# Calculated shear modulus and mean nearest-neighbour distance for a set of crystals that contain vanadium

The table below collects the shear modulus and mean nearest-neighbour distance of 12 crystals that contain vanadium, all of which were calculated at the PET-OMat-S level with UPET.

```
crystal            shear modulus (GPa)  mean nearest-neighbour distance (Å)
VGa3O7 (R3m)                        50                                1.826
V3In3N8 (P-6)                       19                                1.865
BiVO4 (Cmmm)                        56                                1.972
MgVN2 (P6_3/mmc)                   139                                2.075
VRuN2 (P4/mmm)                      70                                2.086
VMnSi2 (P2_1)                      101                                2.343
Zr3VN (Cmcm)                        51                                2.382
TaVSi4 (P6_222)                    125                                2.547
VCo2MoSb4 (P-6m2)                   57                                2.595
VW2MoSi8 (Cmmm)                    153                                2.595
SrVAs2 (I4/mmm)                     36                                2.749
HfV (WC type)                        8                                2.901
```

At one end of the range of mean nearest-neighbour distances stands HfV with 2.901 Å, at the other VGa3O7 with 1.826 Å. No consistent connection between the mean nearest-neighbour distance and the shear modulus emerges from these data. With almost matching mean nearest-neighbour distances of 2.075 Å and 2.086 Å, MgVN2 and VRuN2 nonetheless differ distinctly in shear modulus (139 GPa versus 70 GPa).